**Table of longitudinal speed of sound and shear modulus: crystals that contain copper**

We calculated longitudinal speed of sound and shear modulus for 15 crystals that contain copper with PBE, running CP2K. The values follow.

| crystal | longitudinal speed of sound (km/s) | shear modulus (GPa) |
|---|---|---|
| CuAuSnBi (P3m1) | 3.1 | 22 |
| CuPd3Sn2 (Immm) | 3.9 | 25 |
| CuCl (zinc blende) | 3.9 | 10 |
| NbCu3S4 (P-43m) | 4.3 | 26 |
| GaCd2CuS4 (I-42m) | 4.5 | 23 |
| Al2CuAg (P2/m) | 4.7 | 29 |
| Cu3Pd (Cu3Au type) | 4.8 | 49 |
| AlCuIr (Pmmm) | 4.9 | 58 |
| Al2CuIr (P4/mmm) | 5.2 | 72 |
| AlCoCu (Pmmm) | 5.9 | 60 |
| Al2NiCu (P4/mmm) | 6.2 | 61 |
| Al2CoCu (Heusler) | 6.3 | 64 |
| ScGaCu2O4 (P-3m1) | 6.3 | 50 |
| Al2CoCu (P4/mmm) | 6.3 | 64 |
| NbCuO3 (R-3c) | 6.7 | 47 |

- Shear modulus and longitudinal speed of sound tend to rise together in this table.
- An exception is Al2CuIr. Its shear modulus, 72 GPa, is higher than that of NbCuO3, 47 GPa, but its longitudinal speed of sound, 5.2 km/s, is lower than the 6.7 km/s of NbCuO3.
- The highest longitudinal speed of sound is that of NbCuO3, at 6.7 km/s, and the lowest is that of CuAuSnBi, at 3.1 km/s.
- For the 3 crystals that contain cobalt, the longitudinal speed of sound averages 6.2 km/s. The remaining crystals average 4.9 km/s.